Band gap, surface energy and electron affinity of films that contain sulfur

The table below lists the band gap, surface energy and electron affinity of 8 films that contain sulfur, as calculated with LDA in VASP.

| crystal | crystal structure | film | band gap (eV) | surface energy (J/m²) | electron affinity (eV) |
|---|---|---|---|---|---|
| Cd2TeS(11-20) | P3m1 | 8.6 Å | 1.50 | 0.3 | 4.24 |
| Na2S(110) | antifluorite | 15.8 Å | 2.23 | 0.5 | 2.61 |
| Zn5Se2S3(11-20) | R3m | 7.6 Å | 2.31 | 0.5 | 3.77 |
| MgZn3CdS5(11-20) | R3m | 7.7 Å | 2.44 | 0.6 | 3.90 |
| Zn2SeS(11-20) | P3m1 | 5.8 Å | 2.40 | 0.6 | 3.74 |
| Ga2S3(100) | Imm2 | 5.4 Å | 1.96 | 0.7 | 4.33 |
| Au4S3O3(100) | C2 | 12.9 Å | 0.23 | 1.3 | 5.83 |
| KMo3S3(0001) | P6_3/m | 8.8 Å | 0.17 | 1.3 | 4.50 |

The largest band gap is found for MgZn3CdS5(11-20) and the smallest for KMo3S3(0001). A tendency can be seen in the table: a larger band gap mostly comes with a smaller electron affinity. MgZn3CdS5(11-20) and Na2S(110) form an exception: with band gap values of 2.44 eV and 2.23 eV, the electron affinity of MgZn3CdS5(11-20) (3.90 eV) is larger than that of Na2S(110) (2.61 eV).